### Notes on crystals of space group R3m that contain phosphorus: lattice parameter a and minimum direct gap

This table gives the lattice parameter a and minimum direct gap of 6 crystals of space group R3m that contain phosphorus. The values are results of calculations with PBEsol in the unnamed code.

| crystal | a (Å) | minimum direct gap (eV) |
|---|---|---|
| In4AsP3 | 4.19 | 0.2 |
| Ga2In2AsP3 | 4.04 | 0.5 |
| Ga4InP5 | 3.90 | 1.1 |
| Ga4AsP3 | 3.88 | 1.2 |
| Al4AsP3 | 3.90 | 2.1 |
| B4AsP3 | 3.24 | 2.7 |

The lattice parameter a reaches its maximum for In4AsP3 and its minimum for B4AsP3. The two values are 4.19 Å and 3.24 Å. On the whole, the minimum direct gap is smaller where the lattice parameter a is larger. This is a tendency, not a law. Not every pair follows this. Al4AsP3 has a lattice parameter a of 3.90 Å, and Ga4AsP3 one of 3.88 Å. The minimum direct gap of Al4AsP3 is larger, however, at 2.1 eV compared with 1.2 eV.